## Calculated distance to the site's neighbours and change in volume per atom of point defects in crystals that contain aluminium

Here we collect 10 point defects in crystals that contain aluminium together with their distance to the site's neighbours and change in volume per atom. Every value was calculated with PBEsol, using SIESTA.

| crystal | crystal structure | defect | mean distance to neighbours (Å) | change in volume (%) |
|---|---|---|---|---|
| Hf2Al4C5 | R-3m | 20% N | 2.303 | -1.4 |
| AlGaBiAs | I2_12_12_1 | 12.5% Si, +2% biaxial strain in the (001) plane | 2.595 | -0.2 |
| Al4Ag3 | I4/mmm | 16.7% Au | 2.884 | 0.3 |
| YAl3 | Cu3Au type | 25% Ca | 2.992 | 0.4 |
| AlInSbP | Pmm2 | Ge-doped, cell of 32 atoms | 2.545 | 0.7 |
| Al2GaInSb4 | P3m1 | Pb-doped, cell of 32 atoms | 2.921 | 1.2 |
| Zr4Al2CN | P-3m1 | P-doped, cell of 32 atoms | 2.428 | 2.0 |
| AlInAs2 | R3m | 12.5% Sn | 2.682 | 2.8 |
| Al3Cu4Ru3 | Pm | 25% Pd | 2.665 | 3.0 |
| Al2B3PN4 | Imm2 | 16.7% Si | 1.821 | 4.2 |

Knowing the change in volume per atom of a crystal in this table tells us little about its distance to the site's neighbours. Of all the crystals in the table, Al2B3PN4 with 16.7% Si has the largest change in volume per atom, 4.2 %, and Hf2Al4C5 with 20% N the smallest, -1.4 %.